The table below lists minimum direct gap and longitudinal speed of sound for 6 crystals of space group Cmcm that contain sulfur, all calculated at the PBEsol level with VASP.

<table>
<tr><th>crystal</th><th>minimum direct gap (eV)</th><th>longitudinal speed of sound (km/s)</th></tr>
<tr><td>AgAuS</td><td>0.388</td><td>2.5</td></tr>
<tr><td>KCuS2</td><td>0.833</td><td>3.5</td></tr>
<tr><td>Ag2S</td><td>0.973</td><td>2.5</td></tr>
<tr><td>LiAgS</td><td>2.065</td><td>2.7</td></tr>
<tr><td>MgSO4</td><td>5.688</td><td>6.9</td></tr>
<tr><td>BaSO4</td><td>5.803</td><td>4.3</td></tr>
</table>

Crystals with a larger minimum direct gap mostly have a higher longitudinal speed of sound as well, though not in every case. The trend does not hold for Ag2S and KCuS2. Although Ag2S has the larger minimum direct gap (0.973 eV against 0.833 eV), its longitudinal speed of sound is lower: 2.5 km/s against 3.5 km/s.